**How crystals of four elements compare in maximum zone-centre phonon frequency without LO shift, elastic constant C13 and elastic constant C44**

For 6 crystals of four elements, we calculate the maximum zone-centre phonon frequency without LO shift, elastic constant C13 and elastic constant C44 with MACE-MPA-0, running the calculations in MACE, and collect the results in the table below.

```
crystal     structure  max. phonon at Γ, no LO shift (cm⁻¹)  C13 (GPa)  C44 (GPa)
LuMgNO         P4/mmm                                490.04      111.2      148.1
TiCdNiCu         P4mm                                232.26       79.6       51.2
ZrTaCN           P3m1                                642.21      147.5      123.1
LiAgBi2O6          R3                                476.36       56.9       31.8
Zn2Ga3InO8       R-3m                                617.59       97.3       61.5
TaNbSiC        P4/mmm                                439.11       71.7       67.2
```

Crystals with a higher maximum zone-centre phonon frequency without LO shift mostly have a higher elastic constant C13 as well. The trend does not hold for LiAgBi2O6 and TiCdNiCu. The maximum zone-centre phonon frequency without LO shift of LiAgBi2O6 (476.36 cm⁻¹) exceeds that of TiCdNiCu (232.26 cm⁻¹), while the elastic constant C13 of LiAgBi2O6 (56.9 GPa) is lower than the 79.6 GPa of TiCdNiCu. The highest maximum zone-centre phonon frequency without LO shift belongs to ZrTaCN (642.21 cm⁻¹) and the lowest to TiCdNiCu (232.26 cm⁻¹).